Collected here are 11 crystals that contain vanadium together with their formation energy and mean nearest-neighbour distance, as calculated in VASP with PBE. Only the mean atomic mass is not a calculated result. It is obtained from the formula.

```
crystal            formation energy (eV/atom)  mean nearest-neighbour distance (Å)  mean atomic mass (u)
NbVO5 (P2/m)                           −2.450                               1.7820                 31.98
VWO5 (Pmn2_1)                          −2.204                               1.7968                 44.97
Ti2VGeO8 (Cmm2)                        −2.478                               1.9308                 28.94
V2CN (P4/mmm)                          −0.752                               2.0655                 31.98
CsYV2O6 (P4/mmm)                       −2.423                               2.0878                 41.97
TaNbV2N4 (Pm)                          −1.128                               2.1123                 53.97
TiTa2NbV2C4 (Pm)                       −0.604                               2.1260                 65.26
Ta2NbVC2N2 (P3m1)                      −0.677                               2.2020                 69.72
V6FeAu (Pm-3)                          −0.106                               2.3761                 69.81
VPdSi2 (Pmc2_1)                        −0.374                               2.4589                 53.38
Zr6VTe2 (P-62m)                        −0.435                               2.8545                 94.83
```

Crystals with a larger mean nearest-neighbour distance tend to have a higher formation energy as well. Not every pair fits, however. Compared with V6FeAu, Zr6VTe2 has the larger mean nearest-neighbour distance, 2.8545 Å against 2.3761 Å, and still its formation energy of −0.435 eV/atom is lower than the −0.106 eV/atom of V6FeAu.

At −0.106 eV/atom, the formation energy of V6FeAu is the highest in the table. At the other end stands Ti2VGeO8, whose formation energy of −2.478 eV/atom is the lowest. V2CN and CsYV2O6 have nearly the same mean nearest-neighbour distance, 2.0655 Å and 2.0878 Å, but clearly different formation energies, −0.752 eV/atom and −2.423 eV/atom. If we separate the 4 crystals that contain oxygen from the rest, their mean formation energy is −2.389 eV/atom, compared with −0.582 eV/atom for the rest. Calculations of this kind do not tell us whether all of these crystals can actually be made, and some of them exist only on paper.